Listed here are 14 crystals that contain silver with their transverse speed of sound, elastic constant C13, Young's modulus and Poisson's ratio, calculated with MACE-MPA-0 in MACE.

```
crystal     structure  transverse speed of sound (km/s)  C13 (GPa)  Young's modulus (GPa)  Poisson's ratio
Ag2ICl           R-3m                              0.97         29                     16            0.423
InAgSb2         P-6m2                              1.09         46                     24            0.422
AgHg4Pd4       I4/mmm                              1.33         80                     66            0.378
InCuAg2          P3m1                              1.47         61                     53            0.380
MgAg2SiSe4        I-4                              1.66         40                     36            0.374
ScAgSO           P3m1                              1.86         52                     44            0.398
Al6NiAg3        P-3m1                              2.17         56                     68            0.368
LiCdAgSiS4        I-4                              2.19         35                     46            0.328
Co3CuAg2         P3m1                              2.28         65                    128            0.333
CoAgRu2        P6/mmm                              2.30         78                    128            0.338
Al2NiAg          R-3m                              2.40         62                     97            0.340
AlCoAg           I4mm                              2.59        104                    134            0.312
Ti2Co3Ag         R-3m                              2.62         98                    139            0.349
Co2NiAg        P4/mmm                              2.79        129                    189            0.309
```

Where the Young's modulus is higher, the transverse speed of sound is usually higher too. The tendency does not hold for AgHg4Pd4 and ScAgSO. Although the Young's modulus of AgHg4Pd4 is higher (66 GPa against 44 GPa), its transverse speed of sound is lower (1.33 km/s against 1.86 km/s).